**On the density, volume per atom and lattice parameter c of crystals of space group I-42d that contain tellurium**

Below are the density, volume per atom and lattice parameter c of 13 crystals of space group I-42d that contain tellurium. All values were calculated with PET-OMat-S+D3(BJ) in UPET.

| crystal | density (g/cm³) | volume per atom (Å³) | c (Å) |
|---|---|---|---|
| MgCdTe2 | 4.812 | 33.8 | 12.969 |
| In2GeTe | 5.428 | 32.9 | 12.928 |
| Hg2TeSe | 7.820 | 32.3 | 12.730 |
| Cd2TeSe | 5.672 | 31.6 | 12.619 |
| LiInTe2 | 4.887 | 32.0 | 12.595 |
| Cd2TeS | 5.394 | 29.6 | 12.316 |
| Mg2TeSe | 3.627 | 29.2 | 12.288 |
| GaAuTe2 | 7.253 | 29.9 | 12.283 |
| AlAuTe2 | 6.722 | 29.6 | 12.137 |
| GaCuTe2 | 5.986 | 26.9 | 11.970 |
| AlCuTe2 | 5.357 | 26.8 | 11.896 |
| LiAlTe2 | 4.155 | 28.9 | 11.782 |
| Zn2TeSe | 5.530 | 25.3 | 11.730 |

A larger volume per atom tended to go with a larger lattice parameter c. GaAuTe2 and Cd2TeS went against this. GaAuTe2 had the larger volume per atom, 29.9 Å³ against 29.6 Å³, but its lattice parameter c, 12.283 Å, was smaller than the 12.316 Å of Cd2TeS.